### Transverse speed of sound, formation energy and elastic constant C11 across crystals of space group Pm-3m

Here are transverse speed of sound, formation energy and elastic constant C11 for 11 crystals of space group Pm-3m. None of these are measured. They were calculated with PET-MAD-S 1.6 in UPET.

\begin{tabular}{lrrr}
\hline
crystal & transverse speed of sound (km/s) & formation energy (eV/atom) & C11 (GPa) \\
\hline
Ta3VC4 & 3.495 & -0.681 & 609 \\
Ta3NbC4 & 3.274 & -0.724 & 601 \\
Zr4C3N & 4.914 & -1.329 & 471 \\
Sc3ZrN4 & 5.837 & -2.201 & 455 \\
La3InC & 2.433 & -0.496 & 126 \\
Mg3GaN & 3.825 & -0.486 & 116 \\
Ca3TeC & 3.470 & -0.747 & 112 \\
La4Bi3Sb & 1.813 & -1.337 & 100 \\
Mg3GaP & 2.821 & -0.058 & 97 \\
Mg3GaAs & 2.276 & 0.041 & 87 \\
Ca3PI3 & 2.424 & -1.735 & 78 \\
\hline
\end{tabular}

Crystals with a higher transverse speed of sound mostly have a higher elastic constant C11 as well. The tendency does not hold for Sc3ZrN4 and Ta3VC4. The transverse speed of sound is 5.837 km/s for Sc3ZrN4 and 3.495 km/s for Ta3VC4. The elastic constant C11 is 455 GPa for Sc3ZrN4 and 609 GPa for Ta3VC4, so lower for Sc3ZrN4. The highest transverse speed of sound in the table belongs to Sc3ZrN4. The lowest belongs to La4Bi3Sb. Compare Ta3VC4 and Ca3TeC. The transverse speed of sound is almost equal (3.495 km/s, 3.470 km/s). The elastic constant C11 is not (609 GPa, 112 GPa).